For 7 crystals that contain sulfur, the density, minimum direct gap, minimum optical phonon frequency and maximum zone-centre phonon frequency without LO shift listed in the table are results of calculations carried out with the unnamed plane-wave code at the r2SCAN level.

\begin{tabular}{lrrrrr}
\hline
crystal & structure & density (g/cm³) & minimum direct gap (eV) & min. optical phonon at Γ (cm⁻¹) & max. phonon at Γ, no LO shift (cm⁻¹) \\
\hline
SnS & Pnma & 4.89 & 1.5 & 38.20 & 295.22 \\
ZnCuAgGeS4 & I-4 & 4.55 & 0.7 & 57.84 & 365.59 \\
HfS2 & Fd-3m & 5.80 & 0.9 & 51.48 & 335.15 \\
BaNa2SiS4 & I-42m & 2.86 & 3.3 & 84.41 & 503.69 \\
CuSbS2 & Pnma & 4.93 & 1.0 & 35.18 & 340.53 \\
Mg2Zn2SeS3 & P3m1 & 3.36 & 2.4 & 46.74 & 401.53 \\
Zn3TeS2 & I-4m2 & 4.80 & 1.7 & 63.41 & 306.08 \\
\hline
\end{tabular}

In most of these crystals a higher density is matched by a lower maximum zone-centre phonon frequency without LO shift, although this holds as a tendency rather than a rule. One pair that goes against it is HfS2 and SnS. Although HfS2 has the higher density, 5.80 g/cm³ compared with 4.89 g/cm³, its maximum zone-centre phonon frequency without LO shift of 335.15 cm⁻¹ is higher than the 295.22 cm⁻¹ of SnS.

Another case runs against the tendency. Although the density of CuSbS2 (4.93 g/cm³) is higher than that of Zn3TeS2 (4.80 g/cm³), its maximum zone-centre phonon frequency without LO shift, at 340.53 cm⁻¹, is higher than the 306.08 cm⁻¹ found for Zn3TeS2. The highest density in the set belongs to HfS2 (5.80 g/cm³), and the lowest to BaNa2SiS4 (2.86 g/cm³).